For 8 copper-doped crystals that contain tellurium we calculated the maximum gap near the Fermi level and change in volume per atom with PBE, using VASP 6.6.1, and collected the results in the table below.

| crystal | crystal structure | defect | max. gap near the Fermi level (eV) | change in volume (%) |
|---|---|---|---|---|
| MgZnCd2Te4 | I-4 | Cu-doped, cell of 32 atoms | 1.02 | -2.14 |
| Mg3MnTe4 | P-4m2 | Cu-doped, cell of 32 atoms | 1.15 | -1.14 |
| PbTe | rock salt | Cu-doped, cell of 32 atoms | 0.70 | -0.96 |
| MgTe | wurtzite | Cu-doped, cell of 36 atoms | 2.07 | -1.34 |
| MgCdTeS | P3m1 | Cu-doped, +1% biaxial strain in the (0001) plane, cell of 36 atoms | 0.34 | -0.36 |
| Zn6TeS5 | P3m1 | Cu-doped, cell of 36 atoms | 0.63 | -1.27 |
| ZnTe | zinc blende | Cu-doped, cell of 32 atoms | 1.01 | -1.02 |
| MgZn2HgTe4 | P-4m2 | Cu-doped, cell of 32 atoms | 0.59 | -0.98 |

Cu-doped MgCdTeS has the largest change in volume per atom in the table, at -0.36 %. The smallest change in volume per atom belongs to Cu-doped MgZnCd2Te4, at -2.14 %. Across the table, a larger maximum gap near the Fermi level tends to go with a smaller change in volume per atom. Cu-doped ZnTe and Cu-doped Zn6TeS5 go against this tendency. Cu-doped ZnTe has the larger maximum gap near the Fermi level of the two (1.01 eV against 0.63 eV), yet its change in volume per atom (-1.02 %) is larger than that of Cu-doped Zn6TeS5 (-1.27 %).